Here we look at 12 crystals of space group R-3m. For each one, PET-OMat-S+D3(BJ) calculations in UPET gave the elastic constant C11, Poisson's ratio, elastic constant C33 and volume per atom shown in the table.

| crystal | C11 (GPa) | Poisson's ratio | C33 (GPa) | volume per atom (Å³) |
|---|---|---|---|---|
| GaInCu2O4 | 177.8 | 0.376 | 384 | 12.5 |
| Cs4ZrHfBr12 | 22.6 | 0.314 | 24 | 35.8 |
| Bi2Te3 | 66.8 | 0.312 | 54 | 33.8 |
| BaTa2Nb2O11 | 154.0 | 0.312 | 108 | 17.1 |
| Zn3CdCl8 | 68.8 | 0.302 | 25 | 22.3 |
| LuTaO4 | 401.6 | 0.290 | 331 | 10.9 |
| Bi2Se3 | 77.4 | 0.284 | 49 | 28.4 |
| Sb2S3 | 81.5 | 0.280 | 44 | 23.9 |
| P2Se3 | 96.2 | 0.262 | 39 | 20.5 |
| Sc2Al2InN5 | 426.0 | 0.217 | 449 | 10.3 |
| Y2Sc3N5 | 362.8 | 0.196 | 375 | 12.5 |
| Si3Ge3N8 | 585.7 | 0.190 | 631 | 9.1 |

Crystals with a higher elastic constant C11 mostly have a higher elastic constant C33 as well. Not every pair follows this. For P2Se3 and Bi2Te3 the elastic constant C11 is 96.2 GPa and 66.8 GPa, and the elastic constant C33 is 39 GPa and 54 GPa, so P2Se3 has the higher elastic constant C11 but the lower elastic constant C33. Take the 3 crystals that contain nitrogen. Their mean elastic constant C33 is 485 GPa, against 118 GPa for the others. Among these crystals, Cs4ZrHfBr12 has the lowest elastic constant C33 (24 GPa) and Si3Ge3N8 the highest (631 GPa).